### Table of work function and density of states near the Fermi level, films that contain rhodium

Calculation setup: PBEsol, code Quantum ESPRESSO 7.5. The table gives work function and density of states near the Fermi level for 17 films that contain rhodium.

| crystal | crystal structure | film | work function (eV) | DOS within 0.2 eV of the Fermi level (states/eV per atom) |
|---|---|---|---|---|
| MgRh(110) | – | 11 Å, Rh at the surface | 4.367 | 0.817 |
| RhO2(001) | rutile | 4.6 Å | 5.348 | 1.030 |
| Ni2Rh3(001) | – | 9 Å, Ni at the surface | 4.822 | 1.484 |
| CoRhMo2(101) | – | 8 Å, Rh at the surface | 5.230 | 1.090 |
| RhIr(0001) | – | 9 Å, Ir at the surface | 5.671 | 1.547 |
| PdRh(10-11) | R-3m | 9.3 Å | 5.127 | 1.766 |
| Al5CoNi2Rh2(100) | C2/m | 11.7 Å | 4.370 | 0.468 |
| RhGe(100) | Pnma | 8.5 Å | 4.737 | 0.661 |
| Al2RhRu(110) | – | 10 Å, Al at the surface | 4.825 | 0.600 |
| RhPb(10-10) | P6/mmm | 6.5 Å | 4.117 | 0.823 |
| Zr2Rh(101) | I4/mcm | 8.4 Å | 3.801 | 1.240 |
| Rh2P(111) | antifluorite | 19.0 Å | 4.742 | 0.341 |
| Al6Rh5Ru5Ge4(110) | – | 10 Å, Ge at the surface | 4.889 | 0.470 |
| Cu2Rh3(111) | – | 11 Å, Cu at the surface | 4.853 | 1.137 |
| TiRh(11-20) | WC type | 8.6 Å | 3.967 | 1.409 |
| Nb2RhIr(110) | – | 8 Å, Ir at the surface | 4.605 | 1.151 |
| RhRu5(100) | C2/m | 13.1 Å | 5.279 | 1.233 |

Density of states near the Fermi level and work function show no clear relation in this table.